# Crystals that contain oxygen: density, band gap and mean nearest-neighbour distance

The entries in the table are the density, band gap and mean nearest-neighbour distance of 13 crystals that contain oxygen, computed with BLYP in Quantum ESPRESSO.

| crystal | structure | density (g/cm³) | band gap (eV) | mean nearest-neighbour distance (Å) |
|---|---|---|---|---|
| LaNbSi2O8 | I-4m2 | 4.60 | 2.2 | 1.77 |
| LaNbSiGeO8 | I-4m2 | 4.86 | 2.1 | 1.82 |
| LaNbGe2O8 | I-4m2 | 5.18 | 2.4 | 1.88 |
| GaInCu2O4 | P-3m1 | 5.88 | 0.3 | 1.94 |
| ZnO | zinc blende | 5.33 | 0.7 | 2.02 |
| HfNbO4 | P-4m2 | 8.07 | 0.0 | 2.06 |
| Mg2HfTiO6 | Fm-3m | 4.85 | 1.2 | 2.13 |
| BaSrHf2O6 | I-42m | 7.56 | 3.9 | 2.25 |
| BaSrZrHfO6 | I-4 | 6.54 | 3.7 | 2.25 |
| SrHfO3 | cubic perovskite | 7.17 | 3.8 | 2.26 |
| LaOF | R-3m | 5.75 | 4.2 | 2.50 |
| LaOF | P4/nmm | 5.68 | 4.4 | 2.51 |
| LaOF | half-Heusler | 5.82 | 4.6 | 2.53 |

The band gap ranges from 0.0 eV for HfNbO4 to 4.6 eV for LaOF (half-Heusler). There is a general tendency in the table for the band gap to be larger when the mean nearest-neighbour distance is larger.

The trend does not hold for HfNbO4 and LaNbSi2O8. With 2.06 Å, HfNbO4 has the larger mean nearest-neighbour distance (against 1.77 Å for LaNbSi2O8), but its band gap is smaller: 0.0 eV against 2.2 eV. The mean band gap is 4.4 eV for the 3 crystals that contain fluorine and 2.0 eV for all other crystals in the table.